# Films that contain indium: mean nearest-neighbour distance and surface energy

Here are 6 films that contain indium with their mean nearest-neighbour distance and surface energy. The values were calculated with PET-OMAD-S, using UPET.

```
crystal           crystal structure   film  mean nearest-neighbour distance (Å)  surface energy (J/m²)
InBi(001)                    P4/nmm  4.9 Å                               3.0493                  0.255
In3SbAs2(100)                 I-4m2  4.4 Å                               2.6358                  0.422
GaInAs2(11-20)                 P3m1  6.2 Å                               2.5058                  0.506
Al2Ga2InAs5(100)              I-4m2  4.1 Å                               2.4349                  0.569
TiIn(110)                    P4/mmm  4.2 Å                               2.8675                  1.339
ScInN2(10-10)                  R-3m  3.8 Å                               2.1281                  1.724
```

Of the crystals in the table, ScInN2(10-10) has the highest surface energy (1.724 J/m²) and InBi(001) the lowest surface energy (0.255 J/m²). As a rough guide, the crystals whose surface energy is higher are mostly the ones whose mean nearest-neighbour distance is smaller. Compare TiIn(110) with GaInAs2(11-20): the surface energy is 1.339 J/m² for TiIn(110) and 0.506 J/m² for GaInAs2(11-20), so TiIn(110) has the higher surface energy. Even so, its mean nearest-neighbour distance of 2.8675 Å is larger than the 2.5058 Å of GaInAs2(11-20).